Calculated values of minimum direct gaps for crystals that contain silicon

For 16 crystals that contain silicon, the table gives the minimum direct gaps as we calculate them with PBE+D3, using SIESTA 5.4.2. All structures have already been relaxed with PBEsol, and we use them as they are. Unlike the other columns, the mean atomic mass follows directly from the formula.

```
crystal     structure  minimum direct gap (eV)  mean atomic mass (u)
SiSn6O8        P6_3mc                    1.658                    58
MgSiO3             Cm                    1.514                    20
Si3N4          P6_3/m                    4.410                    20
Al2SiO5          Pnma                    5.247                    20
MgSiN2         Pna2_1                    4.635                    20
ZnSiO3             Cm                    1.133                    28
Si3GeSn2N8         Pm                    2.067                    36
SiO2         P4_32_12                    5.661                    20
SnSiO4        P-42_1m                    1.873                    35
SiC               R3m                    3.090                    20
SiC            P6_3mc                    3.362                    20
Si3N4            P31c                    4.677                    20
SiGeO4        P-42_1m                    2.686                    27
Si2GeSn3N8         Pm                    1.318                    43
Si2GeN4          Imma                    1.833                    26
K2Si2O5        I4_1/a                    4.630                    24
```

The minimum direct gap tends to fall as the mean atomic mass rises: where the mean atomic mass is higher, the minimum direct gap is mostly smaller. The tendency does not hold for SiGeO4 and MgSiO3. Although SiGeO4 has the higher mean atomic mass of the two, 27 u against 20 u, its minimum direct gap of 2.686 eV is larger than the 1.514 eV of MgSiO3. The minimum direct gap is largest for SiO2, at 5.661 eV, and smallest for ZnSiO3, at 1.133 eV. Among the crystals that contain tin, 4 in all, the mean minimum direct gap is 1.729 eV. For the rest it is 3.573 eV.